Gap between filled and empty levels and defect formation energy of point defects in crystals that contain zinc

What the table holds is the gap between filled and empty levels and defect formation energy of 20 point defects in crystals that contain zinc, and every value comes from an r2SCAN calculation run in VASP.

| crystal | crystal structure | defect | gap between filled and empty levels (eV) | defect formation energy (eV) |
|---|---|---|---|---|
| ZnGeN2 | R-3m | N vacancy, cell of 27 atoms | 0.00 | 2.675 |
| Zn3Te2Se | P3m1 | Se-on-Te antisite (site 1 of 2), cell of 24 atoms | 1.12 | −0.508 |
| MgZn3O4 | P3m1 | Zn-on-Mg antisite, cell of 32 atoms | 1.59 | 2.516 |
| Mg2ZnCd2Te5 | Cm | Zn-on-Cd antisite (site 1 of 2), cell of 30 atoms | 1.87 | 0.066 |
| ZnHgS2 | R3m | S vacancy (next to 3 Hg and 1 Zn), cell of 27 atoms | 1.79 | 0.833 |
| Zn2HgSeS2 | P3m1 | Se vacancy (next to 1 Hg and 3 Zn), cell of 35 atoms | 0.47 | 2.255 |
| MgZnO2 | C2/m | O vacancy (next to 4 Mg and 2 Zn), cell of 23 atoms | 1.79 | 6.165 |
| Mg5Zn2O7 | C2/m | O vacancy (next to 5 Mg and 1 Zn), cell of 55 atoms | 2.71 | 6.597 |
| MgZn4CdO6 | P3m1 | Mg-on-Zn antisite (site 4 of 4), cell of 36 atoms | 0.73 | −2.538 |
| Mg3ZnO4 | Cmmm | Zn-on-Mg antisite (site 2 of 2), cell of 32 atoms | 3.93 | 2.964 |
| Mg2Zn2SiGeS8 | C2/m | S vacancy (next to 1 Mg, 1 Si and 2 Zn), cell of 27 atoms | 0.00 | 1.566 |
| Zn2SeS | R3m | Se vacancy (site 1 of 2), cell of 31 atoms | 1.86 | 3.820 |
| Zn2CdTe3 | P3m1 | Zn-on-Cd antisite, cell of 24 atoms | 1.38 | −0.090 |
| MgZn6Te7 | R3m | Zn vacancy (site 6 of 6), cell of 41 atoms | 0.00 | 2.715 |
| Ba2ZnAsN | P2_1/m | As interstitial, cell of 31 atoms | 0.00 | 1.646 |
| MgZnCdO3 | Cm | Cd vacancy (site 1 of 2), cell of 35 atoms | 0.00 | 5.490 |
| Mg2Zn3S5 | R3m | Mg-on-Zn antisite (site 3 of 3), cell of 30 atoms | 3.10 | −1.339 |
| ZnF2 | P4_2/mnm | F vacancy, cell of 23 atoms | 0.00 | 5.905 |
| Zn3CdSeS3 | P3m1 | Se vacancy, cell of 31 atoms | 1.85 | 1.591 |
| Zn5TeSeS3 | Imm2 | Se-on-S antisite (site 2 of 3), cell of 30 atoms | 1.68 | 0.261 |

There is no obvious connection in this table between the gap between filled and empty levels of a crystal and its defect formation energy. Now the Zn-on-Cd antisite in Mg2ZnCd2Te5 and the Se vacancy in Zn2SeS are almost equal in gap between filled and empty levels, 1.87 eV and 1.86 eV, yet their defect formation energy differs clearly, 0.066 eV against 3.820 eV. Here we treat the defects as neutral, and the energies assume atoms are exchanged with the pure elements.